The density of states near the Fermi level and change in volume per atom of 15 point defects in crystals that contain tin are given in the table. All of them were obtained from calculations with PBE in the unnamed plane-wave code.

```
crystal      crystal structure                      defect  DOS within 0.4 eV of the Fermi level (states/eV per atom)  change in volume (%)
Ni3Cu2AgSn2               Cmmm                      25% Zn                                                      0.448                   1.1
SnC                       P3m1   B-doped, cell of 24 atoms                                                      0.098                   0.9
Si9Sn5                     R3m  Bi-doped, cell of 42 atoms                                                      0.124                   0.9
Sn4Te2SeS5                  Cm                     16.7% I                                                      0.177                   0.7
SiGe4Sn3                 P-43m  Sb-doped, cell of 32 atoms                                                      0.139                   1.0
Ge7Sn                     Amm2                    7.14% As                                                      0.161                   1.6
InAg6Sn                   Pmm2  Mg-doped, cell of 32 atoms                                                      0.301                  -1.2
AlAg6Sn                   Pmm2  Cd-doped, cell of 32 atoms                                                      0.286                   0.8
Sn4As3P                  Pm-3m  Se-doped, cell of 32 atoms                                                      0.374                   1.2
Si4Ge2SnC3                 R3m  Sb-doped, cell of 40 atoms                                                      0.158                   1.1
Ge2Sn3C                   P3m1  Al-doped, cell of 24 atoms                                                      0.176                  -2.5
MnCu2SnS4                I-42m                      25% Br                                                      0.286                  11.3
Cu5AuSn2                  Amm2                      25% Pb                                                      0.296                   2.7
Si5Ge2SnC4                P3m1                       5% Ga                                                      0.120                   0.6
Cu3AuSn4                  C2/m  Li-doped, cell of 32 atoms                                                      0.347                  -0.8
```

The change in volume per atom is largest for MnCu2SnS4 with 25% Br (11.3 %) and smallest for Al-doped Ge2Sn3C (-2.5 %). There is no clear pattern linking the change in volume per atom to the density of states near the Fermi level in these data. The 4 crystals that contain copper have a mean change in volume per atom of 3.6 %, the others one of 0.5 %.